**How crystals that contain ruthenium compare: Young's modulus, density and bulk modulus**

We calculated the Young's modulus, density and bulk modulus of 20 crystals that contain ruthenium. The method was MACE-MPA-0, and the program was MACE. The results fill the table below.

```
crystal              Young's modulus (GPa)  density (g/cm³)  bulk modulus (GPa)
Ta2FeRu (P4/mmm)                    179.17            14.28                 229
TiCuRuW (P4mm)                      186.19            11.47                 204
CoRu5Mo2 (Amm2)                     372.59            11.23                 285
TiTaNb2Ru4 (Amm2)                   206.88            10.78                 216
Co3Ru (Cmmm)                        299.25             9.77                 212
Ir2RuWO8 (Cmmm)                     204.40             9.75                 244
ZrNbRu2 (P4/mmm)                    104.20             9.49                 177
MnCoNiRu (Pmmm)                     281.76             9.42                 192
Fe4PdRu (Cmmm)                      136.71             9.03                 184
Ru2AsP (Pmc2_1)                     151.46             8.70                 164
FeCoRuSi (F-43m)                    262.26             8.32                 241
AlFeNiRu (F-43m)                    191.97             7.85                 197
Ti3CoRuMo (P4mm)                    165.45             7.60                 178
Co2NiRuSi4 (R-3m)                   100.49             7.19                 236
Al2NiRu (Heusler)                   235.41             6.95                 197
TiAlRuBiO6 (R3)                     114.23             6.94                 165
Al2CuRu (P4mm)                      211.65             6.76                 152
CoRu2Si6 (Immm)                     160.40             5.60                 176
Sr3Zr2RuO9 (P4/mmm)                 201.41             5.40                 154
NiPdRuSi6 (P3m1)                     55.04             5.33                 150
```

Crystals with a higher bulk modulus mostly have a higher density as well. The rule is not strict, though. The tendency does not hold for Co2NiRuSi4 and ZrNbRu2. With 236 GPa against 177 GPa, Co2NiRuSi4 has the higher bulk modulus, but with 7.19 g/cm³ against 9.49 g/cm³, its density is lower.

FeCoRuSi breaks the pattern too when set beside TiCuRuW. It has the higher bulk modulus of the two, 241 GPa against 204 GPa. Its density of 8.32 g/cm³ is still lower than the 11.47 g/cm³ found for TiCuRuW. Compare ZrNbRu2 and CoRu2Si6. Their bulk modulus barely differs: 177 GPa against 176 GPa. Their density does: 9.49 g/cm³ against 5.60 g/cm³.